Density of states near the Fermi level and minimum optical phonon frequency of crystals that contain antimony: calculated values

In the table that follows, 11 crystals that contain antimony are listed together with their density of states near the Fermi level and minimum optical phonon frequency. These values were not measured but calculated, with r2SCAN in the unnamed plane-wave code.

```
crystal               DOS within 0.2 eV of the Fermi level (states/eV per atom)  min. optical phonon at Γ (cm⁻¹)
InCuAuSb (P3m1)                                                           0.297                             78.0
Cu3SbS4 (I-42m)                                                           0.137                             73.2
Mg2Sb (antifluorite)                                                      0.655                            167.7
Ga3In2Sb5 (R3m)                                                           0.024                             28.8
Mo2SbP (P-6m2)                                                            0.553                            166.8
InBSbN (R3m)                                                              0.116                             84.5
AlSb (R-3m)                                                               0.501                             53.1
CuAgSb2 (P-3m1)                                                           0.422                             54.9
Sb4TeSO4 (Cmmm)                                                           0.060                           -133.8
GaIn2SbAs2 (P3m1)                                                         0.056                             35.9
GaInSbP (P3m1)                                                            0.108                             41.1
```

Crystals with a higher minimum optical phonon frequency tended to have a higher density of states near the Fermi level as well. An exception was found in InBSbN and AlSb. Although the minimum optical phonon frequency was higher for InBSbN (84.5 cm⁻¹) than for AlSb (53.1 cm⁻¹), the density of states near the Fermi level of InBSbN was lower: 0.116 states/eV per atom against 0.501 states/eV per atom. The density of states near the Fermi level ranged from 0.024 states/eV per atom for Ga3In2Sb5 to 0.655 states/eV per atom for Mg2Sb. The phonon frequencies were listed with imaginary modes given as negative numbers. Any such mode meant that the structure, as built, was not stable. Whether every one of these crystals could be made was not settled by such calculations. Some were known only on paper.